**Crystals that contain tin: computed density, volume per atom and formation energy**

Below are the density, volume per atom and formation energy of 9 crystals that contain tin. These were computed, not measured. We used MACE-MPA-0 as run in MACE 0.3.16.

| crystal | density (g/cm³) | volume per atom (Å³) | formation energy (eV/atom) |
|---|---|---|---|
| TaSn (zinc blende) | 8.116 | 30.656 | 1.5554 |
| Ni3Ag3Sn2 (Pm) | 9.401 | 16.275 | 0.0233 |
| HfSnO4 (Pmn2_1) | 7.901 | 12.652 | −2.7562 |
| Ti2GeSnC2 (P3m1) | 5.151 | 16.713 | 0.1346 |
| HfZnGeSnO6 (R3) | 6.957 | 12.678 | −2.0665 |
| Ge3Sn (P-3m1) | 5.319 | 26.269 | 0.0412 |
| SnSiO4 (I4_1/amd) | 5.320 | 10.966 | −2.2309 |
| PtSn4 (P4/nbm) | 9.024 | 24.654 | −0.2838 |
| Si5Ge3Sn2 (Cm) | 4.161 | 23.775 | 0.0631 |

We saw a tendency in the table. Where the volume per atom was larger, the formation energy was mostly higher too. The tendency failed for Ge3Sn and Ti2GeSnC2. Ge3Sn had a larger volume per atom (26.269 Å³ against 16.713 Å³). But its formation energy of 0.0412 eV/atom was lower than the 0.1346 eV/atom of Ti2GeSnC2. The mean formation energy was −2.3512 eV/atom for the 3 crystals that contain oxygen. It was 0.2556 eV/atom for all other crystals.